# Table of interlayer binding energy and minimum direct gap for sheets that contain sulfur

Calculations with rev-vdW-DF2 in VASP were carried out for 6 sheets that contain sulfur, and the resulting interlayer binding energy and minimum direct gap are collected below.

| crystal | form | binding energy of the two layers (J/m²) | minimum direct gap (eV) |
|---|---|---|---|
| Ge2Sb2S5 | parallel, S over a deeper S | 0.304 | 0.5 |
| Bi2S3 | turned 180°, S over Bi | 0.285 | 0.8 |
| SnBiSbS4 | turned 180°, S over S | 0.164 | 0.8 |
| GaInS2 | parallel, S over a hollow | 0.253 | 1.4 |
| WS2 | parallel, S over W | 0.359 | 1.8 |
| GaS | turned 180°, S over Ga | 0.254 | 2.1 |

For GaS, a minimum direct gap of 2.1 eV is obtained, the largest in the table. The smallest, 0.5 eV, is obtained for Ge2Sb2S5. No consistent tendency linking the interlayer binding energy to the minimum direct gap is observed in the table.